## Point defects in crystals that contain magnesium compared by distance to the site's neighbours and change in volume per atom

Using PBEsol in Quantum ESPRESSO, we computed the distance to the site's neighbours and change in volume per atom of 13 point defects in crystals that contain magnesium. The table summarizes what came out.

```
crystal     crystal structure                      defect  mean distance to neighbours (Å)  change in volume (%)
Mg5Au                     R32  Ag-doped, cell of 24 atoms                           3.0513                 0.761
Mg2ZnCdS4                R-3m                      25% Cl                           3.0405                14.981
MgZn2                P6_3/mmc                      25% Li                           3.0024                -1.624
MgInBr3                  Pnma                    8.33% Te                           2.9017                 0.095
Mg2Ge            antifluorite  Al-doped, cell of 24 atoms                           2.7742                 1.546
MgTiAu2Ge2                R3m                      25% Sb                           2.7728                 3.572
MgHg4Te5                I-4m2                      20% Sb                           2.7727                -1.238
Mg4ZnO5                  C2/m                       20% F                           2.3411                 8.601
MgMnS3                    R-3  Cr-doped, cell of 30 atoms                           2.3247                 0.087
MgZn3O4                  P3m1                    16.7% In                           2.1820                 4.330
MgO                 rock salt                    6.25% Ga                           2.1770                 2.063
Mg4CdO5                 I-4m2                       20% N                           2.1041                 2.671
MgSiN2                    R3m                       25% C                           1.7614                 2.192
```

Knowing the distance to the site's neighbours of a crystal in this set does not tell you much about its change in volume per atom. Averaged over the 4 crystals that contain oxygen, the distance to the site's neighbours is 2.2010 Å, compared with 2.7113 Å for the remaining crystals. Mg2ZnCdS4 with 25% Cl and MgZn2 with 25% Li have nearly the same distance to the site's neighbours (3.0405 Å and 3.0024 Å), but clearly different change in volume per atom: 14.981 % against -1.624 %.